# Lattice parameter c and volume per atom of crystals of space group Cmmm

In this experiment 6 crystals of space group Cmmm were calculated with vdW-DF2 in SIESTA, and their lattice parameter c and volume per atom are set out below.

| crystal | c (Å) | volume per atom (Å³) |
|---|---|---|
| VWO4 | 2.97 | 11.440 |
| Ta2O5 | 3.93 | 14.601 |
| Li4BrCl3 | 3.77 | 18.875 |
| TiVO4 | 2.96 | 10.858 |
| NbVO4 | 3.09 | 11.758 |
| TaVO4 | 3.10 | 11.791 |

- Of the crystals in the table, Li4BrCl3 has the largest volume per atom, at 18.875 Å³, and TiVO4 the smallest, at 10.858 Å³.
- Sorting the table by lattice parameter c shows the volume per atom increasing for the most part.
- A departure from this is found for Ta2O5 and Li4BrCl3. Although the lattice parameter c of Ta2O5 is larger (3.93 Å versus 3.77 Å), its volume per atom is smaller (14.601 Å³ versus 18.875 Å³).